## Computed mean nearest-neighbour distance, density and band gap of crystals that contain indium

All values in the following table come from r2SCAN+D3(BJ)+SOC calculations in the unnamed plane-wave code and give the mean nearest-neighbour distance, density and band gap of 12 crystals that contain indium.

| crystal | structure | mean nearest-neighbour distance (Å) | density (g/cm³) | band gap (eV) |
|---|---|---|---|---|
| Cs2InAgF6 | Fm-3m | 2.338 | 5.46 | 2.680 |
| AlInP2 | Pmn2_1 | 2.398 | 3.73 | 1.834 |
| GaIn3P4 | Cm | 2.448 | 4.66 | 1.155 |
| InAg6Sn | Pmm2 | 2.892 | 9.80 | 0.000 |
| Cs2InAgBr6 | Fm-3m | 2.941 | 4.84 | 0.705 |
| Cs2InAgCl6 | Fm-3m | 2.779 | 4.08 | 1.557 |
| InP | R-3m | 2.384 | 4.74 | 0.762 |
| Cs2InAgI6 | Fm-3m | 3.189 | 5.02 | 0.000 |
| InAlN2 | Pmn2_1 | 1.940 | 5.59 | 1.516 |
| InAlSb2 | Pmn2_1 | 2.694 | 5.06 | 0.687 |
| AlInCu2SeS3 | P1 | 2.311 | 4.57 | 1.093 |
| InPt3 | Cu3Au type | 2.824 | 18.25 | 0.000 |

There is a general tendency for the mean nearest-neighbour distance to be smaller in crystals whose band gap is larger, with some exceptions. Cs2InAgCl6 and InP break the pattern: Cs2InAgCl6 has the larger band gap of the two (1.557 eV versus 0.762 eV), and still its mean nearest-neighbour distance (2.779 Å) is larger than that of InP (2.384 Å). A further exception is found in AlInP2 and AlInCu2SeS3, where AlInP2 has the larger band gap of the two (1.834 eV versus 1.093 eV) while its mean nearest-neighbour distance (2.398 Å) is larger than that of AlInCu2SeS3 (2.311 Å).